For 13 films that contain magnesium, the density of states near the Fermi level, work function and mean nearest-neighbour distance were calculated with LDA using VASP, and the table gives the results.

```
crystal              crystal structure                     film  DOS within 0.2 eV of the Fermi level (states/eV per atom)  work function (eV)  mean nearest-neighbour distance (Å)
MgAl2InSi2(100)                 Pmn2_1                    6.0 Å                                                      0.253                 4.3                                2.609
MgAg2(001)                        Immm                   17.7 Å                                                      0.306                 4.5                                2.792
MgB2(11-20)                     P6/mmm                    7.6 Å                                                      0.323                 4.7                                1.904
MgTiB4(11-20)                   P6/mmm                    9.0 Å                                                      0.331                 4.7                                1.908
Mg2SeO(001)                          –   8 Å, Se at the surface                                                      0.337                 4.9                                2.348
Mg2Sn(10-10)                     P-62m                    9.7 Å                                                      0.435                 4.0                                3.030
LuYMg6(111)                          –   10 Å, Y at the surface                                                      0.765                 3.7                                3.100
LuMg3(111)                  Cu3Au type                    7.8 Å                                                      0.882                 3.8                                3.155
LuMg6Sc(111)                         –  10 Å, Sc at the surface                                                      0.926                 3.8                                3.059
Ba2SrMg3Sc3Cd3(110)                  –   8 Å, Ba at the surface                                                      1.047                 3.0                                3.029
SrCa2Mg3Sc3Cd3(110)                  –   8 Å, Ca at the surface                                                      1.236                 3.5                                2.986
SrLa2Mg3Sc3Cd3(110)                  –   8 Å, La at the surface                                                      1.241                 3.6                                3.032
SrMgScCd(110)                        –   8 Å, Sr at the surface                                                      1.242                 3.3                                3.010
```

As the work function increases, the density of states near the Fermi level mostly decreases. Mg2SeO(001) and MgAl2InSi2(100) run against this tendency: Mg2SeO(001) has the larger work function (4.9 eV against 4.3 eV), yet its density of states near the Fermi level is higher, 0.337 states/eV per atom against 0.253 states/eV per atom.